### Maximum shift of a host atom, outward shift of the neighbours and defect formation energy of niobium vacancies

LDA calculations in VASP supply the maximum shift of a host atom, outward shift of the neighbours and defect formation energy for the 12 niobium vacancies of this table.

```
crystal   crystal structure                        defect  max. shift of a host atom (Å)  mean outward shift of neighbours (Å)  defect formation energy (eV)
TaNbO5                   Pm  Nb vacancy, cell of 27 atoms                          1.435                                   0.3                          16.2
Nb3Ga3N8                P-6  Nb vacancy, cell of 27 atoms                          1.155                                   0.6                           9.8
NbSiC2               P6_3mc  Nb vacancy, cell of 31 atoms                          0.315                                   0.1                           3.8
TaNbN2                P-6m2  Nb vacancy, cell of 35 atoms                          0.155                                   0.1                           4.0
Nb3CN2                  R32  Nb vacancy, cell of 23 atoms                          0.142                                   0.1                           4.7
ZrNbCN                  R3m  Nb vacancy, cell of 27 atoms                          0.123                                   0.1                           4.3
TaNb2N3               P-6m2  Nb vacancy, cell of 23 atoms                          0.116                                   0.1                           4.3
TaNbC2                P-6m2  Nb vacancy, cell of 31 atoms                          0.100                                   0.0                           5.1
HfNbN2                P-3m1  Nb vacancy, cell of 31 atoms                          0.087                                   0.1                           3.1
TaNbC                  P2/m  Nb vacancy, cell of 23 atoms                          0.085                                   0.1                           5.2
NbSi2                I4/mmm  Nb vacancy, cell of 26 atoms                          0.080                                   0.0                           3.1
NbReB4                P-6m2  Nb vacancy, cell of 47 atoms                          0.054                                   0.0                           5.0
```

The maximum shift of a host atom ranges from 0.054 Å for the Nb vacancy in NbReB4 to 1.435 Å for the Nb vacancy in TaNbO5. Crystals with a larger outward shift of the neighbours tend to have a larger maximum shift of a host atom, though not in every case. The Nb vacancy in TaNbC has a larger outward shift of the neighbours than the Nb vacancy in TaNbC2 (0.1 Å against 0.0 Å). Its maximum shift of a host atom, at 0.085 Å, is nevertheless smaller than the 0.100 Å of the Nb vacancy in TaNbC2. Defect energies are given for neutral defects, with atoms exchanged with the pure elements.